## Density, maximum zone-centre phonon frequency without LO shift and mean nearest-neighbour distance for crystals that contain aluminium

For 11 crystals that contain aluminium we ran MACE-MPA-0 calculations in MACE. The table shows the resulting density, maximum zone-centre phonon frequency without LO shift and mean nearest-neighbour distance. Unlike the other columns, the mean atomic mass is taken from the formula and not from the calculations.

| crystal | structure | density (g/cm³) | max. phonon at Γ, no LO shift (cm⁻¹) | mean nearest-neighbour distance (Å) | mean atomic mass (u) |
|---|---|---|---|---|---|
| ScNb3Al12 | P4mm | 4.204 | 364 | 2.7641 | 40.5 |
| Al2CuRh | P4mm | 6.555 | 270 | 2.5314 | 55.1 |
| Al2Ni | antifluorite | 4.103 | 302 | 2.4556 | 37.6 |
| Cr6AlGa | Pm-3 | 6.911 | 375 | 2.3566 | 51.1 |
| Al2TeO2 | I4/mmm | 4.873 | 613 | 2.2003 | 42.7 |
| Zr2AlAgO6 | P4/mmm | 4.995 | 779 | 2.1979 | 41.3 |
| YScAlN3 | Amm2 | 4.607 | 657 | 2.1317 | 33.8 |
| YSc3Al2O9 | P3m1 | 4.260 | 629 | 2.0780 | 28.1 |
| La3Al2RuO9 | P4/mmm | 6.827 | 756 | 2.0647 | 47.7 |
| AlCuO2 | R3m | 4.397 | 782 | 1.8279 | 30.6 |
| AlGa2BN4 | Pm | 4.942 | 865 | 1.7488 | 29.2 |

The largest mean nearest-neighbour distance in the table belongs to ScNb3Al12 (2.7641 Å). The smallest mean nearest-neighbour distance belongs to AlGa2BN4 (1.7488 Å). If you compare pairs of crystals, the one with the larger mean nearest-neighbour distance mostly has the lower maximum zone-centre phonon frequency without LO shift. The tendency does not hold for Zr2AlAgO6 and YSc3Al2O9. The mean nearest-neighbour distance of Zr2AlAgO6 is 2.1979 Å and that of YSc3Al2O9 is 2.0780 Å, but the maximum zone-centre phonon frequency without LO shift of Zr2AlAgO6 (779 cm⁻¹) is higher than that of YSc3Al2O9 (629 cm⁻¹).